## Table of shear modulus, entropy at 298 K and linear thermal expansion coefficient at 300 K for crystals of three elements

Using UPET and PET-OMAD-S, we obtained the shear modulus, entropy at 298 K and linear thermal expansion coefficient at 300 K of 8 crystals of three elements, listed in the table that follows.

```
crystal	structure	shear modulus (GPa)	entropy at 298 K (J/(K·mol of atoms))	linear thermal expansion at 300 K (×10⁻⁶/K)
In2CdSe4	I-4	16.06	42	10.34
InCuSe2	I-42d	19.99	41	6.79
La2SeO2	P-3m1	37.74	32	11.35
Sr3CaO4	Pm-3m	61.25	28	18.69
Li2CuGe	F-43m	40.20	26	22.60
NiPt3Si8	Pm-3m	25.53	26	10.17
Si3GeC4	P-43m	165.07	10	2.72
GaB3N4	P-43m	227.83	7	2.76
```

Looking at the shear modulus, the largest value belongs to GaB3N4 (227.83 GPa) and the smallest to In2CdSe4 (16.06 GPa). As a rule, though not a strict one, the entropy at 298 K decreases as the shear modulus increases.

Compare Sr3CaO4 and NiPt3Si8. Sr3CaO4 has the higher shear modulus, 61.25 GPa against 25.53 GPa, yet the entropy at 298 K of Sr3CaO4, at 28 J/(K·mol of atoms), is higher than the 26 J/(K·mol of atoms) of NiPt3Si8. The 3 crystals that contain selenium have a mean shear modulus of 24.60 GPa, compared with 103.98 GPa for the rest.